For 6 crystals that contain sulfur, the density of states near the Fermi level, mean nearest-neighbour distance and formation energy were calculated in VASP 6.6.1 with PBE+D3(BJ), and the table collects the results.

```
crystal,DOS within 0.2 eV of the Fermi level (states/eV per atom),mean nearest-neighbour distance (Å),formation energy (eV/atom)
HfWSe2S2 (P-6m2),0.18,2.541,-0.9138
LiW3S6 (P-3m1),0.48,2.429,-0.7338
PtWS4 (P-6m2),0.52,2.421,-0.3532
NbPt2Te4S2 (P3m1),0.57,2.607,-0.4303
ReMoS4 (P-6m2),0.57,2.399,-0.6854
Mo4S3 (R-3m),0.71,2.431,-0.1986
```

On the whole, the formation energy rose with the density of states near the Fermi level, though not in every case. One exception was ReMoS4: its density of states near the Fermi level was higher than that of PtWS4 (0.57 states/eV per atom against 0.52 states/eV per atom), yet its formation energy was lower (−0.6854 eV/atom against −0.3532 eV/atom). At the top of the range in density of states near the Fermi level stood Mo4S3 with 0.71 states/eV per atom, and at the bottom HfWSe2S2 with 0.18 states/eV per atom. Across the table, the 3 crystals that contain tungsten had a mean density of states near the Fermi level of 0.39 states/eV per atom, and the others one of 0.62 states/eV per atom.